## Crystals that contain palladium: Poisson's ratio, transverse speed of sound, density and longitudinal speed of sound

This page gathers Poisson's ratio, transverse speed of sound, density and longitudinal speed of sound for 19 crystals that contain palladium. None of these numbers are measured. They come from PET-OMat-S calculations run in UPET.

<table>
<tr><th>crystal</th><th>Poisson's ratio</th><th>transverse speed of sound (km/s)</th><th>density (g/cm³)</th><th>longitudinal speed of sound (km/s)</th></tr>
<tr><td>La2ZnPd (P4/mmm)</td><td>0.398</td><td>1.3</td><td>7.21</td><td>3.04</td></tr>
<tr><td>Pd3Pt3Si2Ge (P-62m)</td><td>0.379</td><td>1.9</td><td>12.57</td><td>4.40</td></tr>
<tr><td>Ni5Pd3Si2Ge2 (P3m1)</td><td>0.377</td><td>2.0</td><td>8.63</td><td>4.48</td></tr>
<tr><td>Fe2CoPd (Cmmm)</td><td>0.363</td><td>2.4</td><td>9.04</td><td>5.13</td></tr>
<tr><td>AgPdSn (I4/mmm)</td><td>0.362</td><td>1.7</td><td>9.56</td><td>3.67</td></tr>
<tr><td>NiPd5C2 (C2)</td><td>0.360</td><td>2.2</td><td>9.93</td><td>4.66</td></tr>
<tr><td>Ni3Pd (P6_3/mmc)</td><td>0.355</td><td>2.5</td><td>9.75</td><td>5.23</td></tr>
<tr><td>Fe2CoPd (Pmma)</td><td>0.355</td><td>2.4</td><td>9.04</td><td>5.13</td></tr>
<tr><td>Co3Ni3Pd4 (Cm)</td><td>0.353</td><td>2.4</td><td>10.12</td><td>4.96</td></tr>
<tr><td>NiPdSiGe (P2_1/m)</td><td>0.352</td><td>2.4</td><td>7.64</td><td>5.07</td></tr>
<tr><td>Mn2NiPd (P4/mmm)</td><td>0.338</td><td>2.4</td><td>8.36</td><td>4.83</td></tr>
<tr><td>CoPdSi (P-62m)</td><td>0.327</td><td>3.0</td><td>8.45</td><td>5.84</td></tr>
<tr><td>MnFe6PdPt2 (P4mm)</td><td>0.325</td><td>2.5</td><td>11.37</td><td>4.82</td></tr>
<tr><td>HfCoPdSi2 (Cmme)</td><td>0.317</td><td>2.8</td><td>9.11</td><td>5.39</td></tr>
<tr><td>Ni3Pd (R-3m)</td><td>0.315</td><td>2.9</td><td>9.70</td><td>5.53</td></tr>
<tr><td>CaZn3Pd2 (Cmmm)</td><td>0.306</td><td>2.3</td><td>6.95</td><td>4.40</td></tr>
<tr><td>Co2NiPd (Pmmm)</td><td>0.301</td><td>2.9</td><td>9.70</td><td>5.42</td></tr>
<tr><td>MnFeNiPd (Pmmm)</td><td>0.240</td><td>2.5</td><td>8.84</td><td>4.33</td></tr>
<tr><td>Fe3Pd (P-6m2)</td><td>0.215</td><td>3.4</td><td>9.81</td><td>5.59</td></tr>
</table>

If you compare pairs of crystals, the one with the higher longitudinal speed of sound mostly also has the higher transverse speed of sound. The tendency does not hold for Fe2CoPd (Cmmm) and MnFe6PdPt2. The longitudinal speed of sound of Fe2CoPd (Cmmm) is 5.13 km/s and that of MnFe6PdPt2 is 4.82 km/s, but the transverse speed of sound of Fe2CoPd (Cmmm) (2.4 km/s) is lower than that of MnFe6PdPt2 (2.5 km/s). CoPdSi comes out on top in longitudinal speed of sound, at 5.84 km/s, while La2ZnPd sits at the bottom with 3.04 km/s.